Below are 14 crystals that contain lithium. Their minimum optical phonon frequency, bulk modulus and shear modulus were calculated with SevenNet-l3i5. The program was SevenNet.

```
crystal	structure	min. optical phonon at Γ (cm⁻¹)	bulk modulus (GPa)	shear modulus (GPa)
KLiTa2O6	Cmmm	-210.1	135.8	98.40
LiLaTa2O6	P4/mmm	-190.8	188.1	48.02
CsLiCrO4	F-43m	-78.2	26.4	9.13
Li2TaNbSe6	R-3	-60.7	47.8	24.77
LiCuCl2	P4/mmm	-30.6	43.9	13.67
LiSmO2	P6_3/mmc	17.5	91.8	23.54
NaLi2F3	I4/mmm	56.1	54.1	32.47
Li2Sn2O5	Ccc2	57.4	46.4	19.27
Li2LuInO4	I-4m2	78.2	93.7	44.66
LiBiO3	R-3	82.0	63.3	16.61
Li2VSe2	P-4m2	89.7	30.6	12.79
Li2NbBiO6	R-3	112.2	120.8	64.57
LiZnCu2	P4/mmm	138.4	86.2	30.32
Li2NbPO6	R3	166.6	84.0	37.99
```

No crystal in the table has a minimum optical phonon frequency above that of Li2NbPO6, which is 166.6 cm⁻¹. No crystal has one below that of KLiTa2O6, which is -210.1 cm⁻¹. Sort the crystals by minimum optical phonon frequency. The bulk modulus then follows no clear trend. Averaged over the 3 crystals that contain tantalum, the minimum optical phonon frequency is -153.9 cm⁻¹. Averaged over the others, it is 62.7 cm⁻¹. Check the phonon table for negative frequencies. Each one stands for an imaginary frequency. Their presence means that this form of the structure is not stable.